## Notes on minimum direct gaps of crystals that contain sulfur

For 11 crystals that contain sulfur I calculated the minimum direct gaps with GLLB-SC, using GPAW. The results are in the table. Structure relaxation was done earlier, with rev-vdW-DF2. Mean atomic mass is taken from the formula and is not an output of the runs.

```
crystal,structure,mean atomic mass (u),minimum direct gap (eV)
W2SeS3,Pm,90.5,2.01
GeSnS2,Pmc2_1,63.9,1.81
HgPbSeS,R3m,129.7,1.29
WMoSe3S,P3m1,91.5,1.23
Sn4TeSe2S,Pm,99.1,1.22
Ge3SnAsS2Cl,Pm,63.9,1.12
PtSnSe2S2,P2/m,89.3,0.72
GeS,R3m,52.3,0.72
Ge4Te3S,Pm,88.2,0.62
Pb4TeSe2S,Pmm2,143.3,0.61
PbSnS2,C2/m,97.5,0.17
```

The mean atomic mass and the minimum direct gap do not appear to be related in any clear way here. Of all entries, W2SeS3 comes out with the largest minimum direct gap (2.01 eV). The smallest minimum direct gap is that of PbSnS2, at 0.17 eV.

The 3 crystals that contain lead have a mean minimum direct gap of 0.69 eV, the others one of 1.18 eV. The mean atomic mass is almost equal for Sn4TeSe2S and PbSnS2, 99.1 u against 97.5 u, yet the minimum direct gap differs clearly, 1.22 eV against 0.17 eV.